I run PBE calculations in GPAW for 14 crystals that contain hafnium, and the table shows the resulting densities of states near the Fermi level. These values use structures that I first relax with PBE+D3(BJ). The mean atomic mass is taken from the formula, not from the calculations.

```
crystal,DOS within 0.2 eV of the Fermi level (states/eV per atom),mean atomic mass (u)
ZrHfTiTe6 (R3),0.39,120.35
HfSnP2I2 (Pm),0.32,102.16
ZrHfNbTe6 (Cm),0.53,125.36
HfVSe4 (P2/m),0.46,90.89
Hf3Te4Se2 (P3m1),0.24,133.76
HfSnP2Br2 (Pm),0.31,86.49
HfNbSe4 (P2/m),0.42,97.88
HfTeSe (P3m1),0.22,128.35
ZrHfSnTe6 (P3m1),0.33,128.22
Hf2P3I3 (Pm),0.20,103.83
HfTaSe3S (P3m1),0.42,104.74
HfSnS4 (C2/m),0.08,70.91
HfTaSnS6 (P3m1),0.26,74.50
HfTaSe4 (P2/m),0.35,112.55
```

Here the density of states near the Fermi level and the mean atomic mass seem unrelated, at least in any way the table makes clear. Hf2P3I3 and HfTaSe3S have nearly the same mean atomic mass, 103.83 u and 104.74 u, but their density of states near the Fermi level differs clearly: 0.20 states/eV per atom against 0.42 states/eV per atom. The crystals that contain zirconium (3 of them) have a mean density of states near the Fermi level of 0.42 states/eV per atom, the others one of 0.30 states/eV per atom.